Formation energy and volume per atom of crystals that contain niobium

Table 1 lists the formation energy and volume per atom of 15 crystals that contain niobium. I calculated all values with r2SCAN in the unnamed code.

| crystal | formation energy (eV/atom) | volume per atom (Å³) |
|---|---|---|
| ZrNb3B8 (P6/mmm) | -0.830 | 9.48 |
| NbCrC2 (P-6m2) | -0.007 | 9.91 |
| NbMoN2 (Pmm2) | -0.884 | 10.45 |
| ZrNb5N6 (P-6m2) | -1.395 | 10.86 |
| Hf2Ti2NbC2N3 (Imm2) | -1.503 | 10.93 |
| ZrNb3N4 (I4/mmm) | -1.313 | 11.05 |
| TiNbO4 (Cmmm) | -3.041 | 11.11 |
| Zr3NbN4 (Cmmm) | -1.738 | 11.71 |
| Ti5NbO10 (Amm2) | -3.071 | 11.73 |
| NaNbO3 (cubic perovskite) | -2.709 | 12.31 |
| Nb4SiC3 (P6_3/mmc) | -0.662 | 12.57 |
| BaNb2PbO6 (P4/mmm) | -2.643 | 13.57 |
| Ta3NbSi2 (Fmm2) | -0.614 | 16.08 |
| NbPd (P4/nmm) | -0.300 | 16.54 |
| Nb3Si (P4_2/n) | -0.484 | 17.02 |

The formation energy ranges from -3.071 eV/atom for Ti5NbO10 to -0.007 eV/atom for NbCrC2. The formation energy and the volume per atom show no consistent relation across these crystals. Averaged over the 4 crystals that contain oxygen, the formation energy is -2.866 eV/atom. For the other crystals the mean is -0.885 eV/atom.